**Maximum atomic spin moment and gap between filled and empty levels of point defects in crystals that contain potassium**

Unnamed-code calculations with r2SCAN+D3(BJ) gave the maximum atomic spin moment and gap between filled and empty levels of the 8 point defects in crystals that contain potassium set out in the table. These runs used structures relaxed previously with r2SCAN.

| crystal | crystal structure | defect | max. spin moment of an atom (μB) | gap between filled and empty levels (eV) |
|---|---|---|---|---|
| K2WO4 | C2/m | W vacancy, cell of 27 atoms | 1.43 | 2.39 |
| KBe2BO3F2 | R32 | Cl-doped, cell of 36 atoms | 0.12 | 2.38 |
| KClO3 | R3m | Cl vacancy, cell of 44 atoms | 0.30 | 1.82 |
| K2MgZnF6 | Fm-3m | 25% Tl | 0.20 | 0.54 |
| K2GeAs2 | Ibam | As vacancy, cell of 29 atoms | 0.13 | 0.51 |
| K6Si2O7 | P2_1/c | K vacancy (site 1 of 3), cell of 29 atoms | 0.09 | 0.00 |
| KZnF3 | cubic perovskite | Zn vacancy, cell of 34 atoms | 0.12 | 0.00 |
| KNbO3 | P4mm | K vacancy, cell of 29 atoms | 0.11 | 0.00 |

With a gap between filled and empty levels of 2.39 eV, the W vacancy in K2WO4 is very near Cl-doped KBe2BO3F2 at 2.38 eV. The maximum atomic spin moment is another matter: 1.43 μB against 0.12 μB. On the whole, crystals with a larger gap between filled and empty levels also have a larger maximum atomic spin moment. The tendency is not without exceptions. Cl-doped KBe2BO3F2 goes against this: its gap between filled and empty levels is larger than that of K2MgZnF6 with 25% Tl (2.38 eV against 0.54 eV), yet its maximum atomic spin moment is smaller (0.12 μB against 0.20 μB). Taking only the 5 crystals that contain oxygen gives a mean gap between filled and empty levels of 1.32 eV. The rest of the table gives 0.35 eV.